Computed minimum direct gaps of crystals of four elements

For 6 crystals of four elements, minimum direct gaps were calculated with M06-HF in VASP. The table sums up what came out. Before these calculations, the structures were relaxed with a different method, r2SCAN. The average atomic mass needs no calculation of this kind, since the formula fixes it.

| crystal | structure | mean atomic mass (u) | minimum direct gap (eV) |
|---|---|---|---|
| AlAgSiS4 | I-4 | 41.6 | 9.202 |
| GaSiCN | P3m1 | 31.0 | 10.186 |
| InSiCN | P3m1 | 42.2 | 8.507 |
| AlSiCN | P3m1 | 20.3 | 10.684 |
| AlGa2InP4 | P-4m2 | 50.6 | 5.973 |
| AlGa2InAs4 | P-4m2 | 72.6 | 5.609 |

The minimum direct gap is largest for AlSiCN, at 10.684 eV, and smallest for AlGa2InAs4, at 5.609 eV. Sorted by minimum direct gap, the crystals come out in exactly the reverse order of a sort by mean atomic mass, with no exceptions. The minimum direct gap drops steadily through AlSiCN 10.684 eV, GaSiCN 10.186 eV, InSiCN 8.507 eV, as one element moves down its group.